Density and lattice parameter a for crystals of space group P-62m that contain tin

This table collects calculated density and lattice parameter a for 6 crystals of space group P-62m that contain tin, obtained with PBEsol as implemented in GPAW. No calculation is needed for the mean atomic mass, which is determined by the formula.

```
crystal	density (g/cm³)	a (Å)	mean atomic mass (u)
Ni6Sn2B	9.1	6.444	66.7
ScAgSn	7.3	7.062	90.5
ScCdSn	6.9	7.470	92.0
YGaSn	6.8	7.475	92.4
Ti3Co3Si2Sn	6.7	6.045	55.0
CaCdSn	5.9	7.555	90.4
```

In general, a larger lattice parameter a goes with a higher mean atomic mass in this table, though not in every case. This does not hold for CaCdSn and ScCdSn. The lattice parameter a of CaCdSn is larger (7.555 Å against 7.470 Å), while its mean atomic mass is lower (90.4 u against 92.0 u). Of all entries, CaCdSn has the largest lattice parameter a (7.555 Å) and Ti3Co3Si2Sn the smallest (6.045 Å).